We calculated the work function and density of states near the Fermi level of 12 films that contain carbon with PBEsol in SIESTA, and the table collects the results. The geometries come from an earlier relaxation with PBE.

| crystal | crystal structure | film | work function (eV) | DOS within 0.2 eV of the Fermi level (states/eV per atom) |
|---|---|---|---|---|
| Ti2C(11-20) | R-3m | 7.7 Å | 2.60 | 1.018 |
| Ti2AlC(10-10) | P6_3/mmc | 5.3 Å | 3.92 | 0.822 |
| Ti2SiC(100) | Pmn2_1 | 7.5 Å | 3.54 | 0.477 |
| MoC(11-20) | WC type | 7.3 Å | 4.02 | 0.460 |
| Ge3C(11-20) | P6_3mc | 5.5 Å | 4.60 | 0.433 |
| Ta2NbCN2(010) | Amm2 | 13.8 Å | 4.34 | 0.407 |
| GePb2C(10-10) | P6_3mc | 10.7 Å | 4.26 | 0.400 |
| NbC(001) | rock salt | 9.0 Å | 3.54 | 0.400 |
| HfTiCN(11-20) | R3m | 4.7 Å | 3.31 | 0.334 |
| GeSnC2(11-20) | R3m | 5.1 Å | 4.39 | 0.272 |
| Si6GeC(010) | Cm | 9.3 Å | 4.80 | 0.271 |
| CaGa2C2(110) | P2/m | 10.2 Å | 3.20 | 0.236 |

The density of states near the Fermi level ranges from 0.236 states/eV per atom for CaGa2C2(110) to 1.018 states/eV per atom for Ti2C(11-20). Sorting the crystals by work function gives no clear pattern in their density of states near the Fermi level. The 4 crystals that contain titanium have a mean density of states near the Fermi level of 0.663 states/eV per atom, the others one of 0.360 states/eV per atom.